**Comparison of single layers that contain oxygen by calculated band gap and mean nearest-neighbour distance**

The band gap and mean nearest-neighbour distance of 12 single layers that contain oxygen are listed in the table below. All values were calculated with PBE in SIESTA.

<table>
<tr><th>crystal</th><th>band gap (eV)</th><th>mean nearest-neighbour distance (Å)</th></tr>
<tr><td>MgO</td><td>3.190</td><td>2.01</td></tr>
<tr><td>MgSnO2</td><td>2.763</td><td>2.09</td></tr>
<tr><td>SrBi2O4</td><td>2.577</td><td>2.19</td></tr>
<tr><td>GeO</td><td>2.096</td><td>2.13</td></tr>
<tr><td>CdSn5O6</td><td>1.895</td><td>2.23</td></tr>
<tr><td>Ge2Sn2Se5O3</td><td>0.000</td><td>2.29</td></tr>
<tr><td>NiSnCl2O2</td><td>0.000</td><td>2.22</td></tr>
<tr><td>CuO</td><td>0.000</td><td>1.96</td></tr>
<tr><td>RuCl2O</td><td>0.000</td><td>2.13</td></tr>
<tr><td>Ge2Sn2Se7O</td><td>0.000</td><td>2.48</td></tr>
<tr><td>FeNiO4</td><td>0.000</td><td>1.88</td></tr>
<tr><td>FeRhO4</td><td>0.000</td><td>1.91</td></tr>
</table>

The largest mean nearest-neighbour distance in the table is found for Ge2Sn2Se7O (2.48 Å), and the smallest mean nearest-neighbour distance for FeNiO4 (1.88 Å). A clear correlation between mean nearest-neighbour distance and band gap is not found in the present data. A similar mean nearest-neighbour distance does not imply a similar band gap, as shown by CdSn5O6 (2.23 Å, 1.895 eV) and NiSnCl2O2 (2.22 Å, 0.000 eV).